For 14 films with (100) faces, we calculated the work function and density of states near the Fermi level with optB88-vdW, using SIESTA 5.4.2, and the results are collected in the table below. The calculations start from structures that had already been relaxed with PBEsol.

```
crystal         crystal structure    film  work function (eV)  DOS within 0.2 eV of the Fermi level (states/eV per atom)
Ni3Ru(100)                   Pmmn   6.2 Å                5.17                                                        1.8
Si5Ge3C2(100)               I-4m2   5.4 Å                4.97                                                        0.5
Co4NiPt2(100)                C2/m   8.5 Å                4.91                                                        1.3
Si2Ge2SnC(100)               Imm2   5.4 Å                4.75                                                        0.3
PdPtSiGe(100)              Pmn2_1   5.4 Å                4.68                                                        0.5
CoRuSi2(100)                 P2_1   4.6 Å                4.67                                                        0.9
Nb2Te3(100)                  C2/m   6.2 Å                4.65                                                        0.5
Si2GeC(100)                 P-4m2   8.7 Å                4.50                                                        0.2
Al2CoNi(100)                 P2_1   9.1 Å                4.49                                                        0.6
Ta3Ga2(100)                P4/mbm  13.7 Å                4.21                                                        0.6
LiIr3(100)                   Imm2   6.7 Å                4.20                                                        0.9
Ti2V2CN(100)                 C2/m  10.2 Å                3.04                                                        0.8
Zr2Ga(100)                 I4/mcm   9.9 Å                2.81                                                        1.0
LaYSi(100)                 I4/mmm   8.9 Å                1.99                                                        1.3
```

Sorting the crystals by work function brings no visible order to their density of states near the Fermi level. Of the entries, 3 crystals contain nickel, and their mean work function is 4.86 eV, whereas the remaining crystals average 4.04 eV. The largest work function in the table belongs to Ni3Ru(100) (5.17 eV), and the smallest belongs to LaYSi(100) (1.99 eV).